Listed below are 6 crystals of space group Cc, each with its formation energy, longitudinal speed of sound and minimum optical phonon frequency as calculated with MACE-MPA-0 in MACE.

```
crystal   formation energy (eV/atom)  longitudinal speed of sound (km/s)  min. optical phonon at Γ (cm⁻¹)
Na4GeO3                        −1.54                                 4.9                            62.31
HfSiN2O                        −1.89                                 5.9                           112.21
Ca2MgTe3                       −1.24                                 3.5                            32.93
ZrSiN2O                        −1.77                                 7.1                           108.94
NbSbO5                         −2.08                                 6.0                           105.75
TiSiN2O                        −1.74                                 6.6                           102.17
```

Between Ca2MgTe3 and HfSiN2O lies the full spread in minimum optical phonon frequency, from 32.93 cm⁻¹ to 112.21 cm⁻¹. Crystals with a higher formation energy mostly have a lower minimum optical phonon frequency.

One exception is HfSiN2O: its formation energy is higher than that of NbSbO5 (−1.89 eV/atom against −2.08 eV/atom), yet its minimum optical phonon frequency, 112.21 cm⁻¹, is higher than that of NbSbO5, 105.75 cm⁻¹. Splitting the table, the 3 crystals that contain silicon average 107.77 cm⁻¹ in minimum optical phonon frequency, and the rest 67.00 cm⁻¹. Down the series TiSiN2O 102.17 cm⁻¹, ZrSiN2O 108.94 cm⁻¹, HfSiN2O 112.21 cm⁻¹, the minimum optical phonon frequency rises at each step.